# Point defects in crystals that contain arsenic: maximum shift of a host atom and outward shift of the neighbours

The data set covers 8 point defects in crystals that contain arsenic. Their maximum shift of a host atom and outward shift of the neighbours are computed values, from PET-OMat-S+D3(BJ) calculations run in UPET 0.3.1.

<table>
<tr><th>crystal</th><th>crystal structure</th><th>defect</th><th>max. shift of a host atom (Å)</th><th>mean outward shift of neighbours (Å)</th></tr>
<tr><td>GaIn2Sb2As</td><td>Pm</td><td>Ga-on-As antisite (next to 4 In), cell of 24 atoms</td><td>0.1</td><td>0.0</td></tr>
<tr><td>Al2SbAs</td><td>P-4m2</td><td>Sb vacancy, cell of 31 atoms</td><td>0.7</td><td>-0.5</td></tr>
<tr><td>AlIn4As5</td><td>R3m</td><td>In vacancy (site 2 of 4), cell of 29 atoms</td><td>0.5</td><td>-0.4</td></tr>
<tr><td>AsPS3</td><td>P2_1/c</td><td>P vacancy, cell of 39 atoms</td><td>0.8</td><td>-0.2</td></tr>
<tr><td>Ga2AsP</td><td>P3m1</td><td>As-on-P antisite, cell of 36 atoms</td><td>0.1</td><td>0.1</td></tr>
<tr><td>AlInSbAs</td><td>R3m</td><td>Sb vacancy, −1.2% biaxial strain in the (0001) plane, cell of 27 atoms</td><td>1.0</td><td>-0.2</td></tr>
<tr><td>Al4Ga2As3P3</td><td>Pm</td><td>Al vacancy (site 2 of 4), cell of 23 atoms</td><td>0.4</td><td>-0.2</td></tr>
<tr><td>GaInAs2</td><td>P3m1</td><td>Ga-on-In antisite, cell of 36 atoms</td><td>0.1</td><td>-0.1</td></tr>
</table>

The As-on-P antisite in Ga2AsP has the largest outward shift of the neighbours of all entries, at 0.1 Å. At the other end is the Sb vacancy in Al2SbAs, with -0.5 Å. As a rule, though not without exception, a larger outward shift of the neighbours is accompanied by a smaller maximum shift of a host atom in this set. The P vacancy in AsPS3 and the In vacancy in AlIn4As5 go against this tendency. The outward shift of the neighbours of the P vacancy in AsPS3 is larger (-0.2 Å compared with -0.4 Å), but its maximum shift of a host atom, at 0.8 Å, is larger than the 0.5 Å of the In vacancy in AlIn4As5. The same holds for the Sb vacancy in AlInSbAs compared with the Sb vacancy in Al2SbAs: although the outward shift of the neighbours of the Sb vacancy in AlInSbAs (-0.2 Å) is larger than that of the Sb vacancy in Al2SbAs (-0.5 Å), the maximum shift of a host atom of the Sb vacancy in AlInSbAs is larger, at 1.0 Å against 0.7 Å. The 4 crystals that contain gallium have a mean outward shift of the neighbours of -0.1 Å. For the remaining entries the mean is -0.3 Å.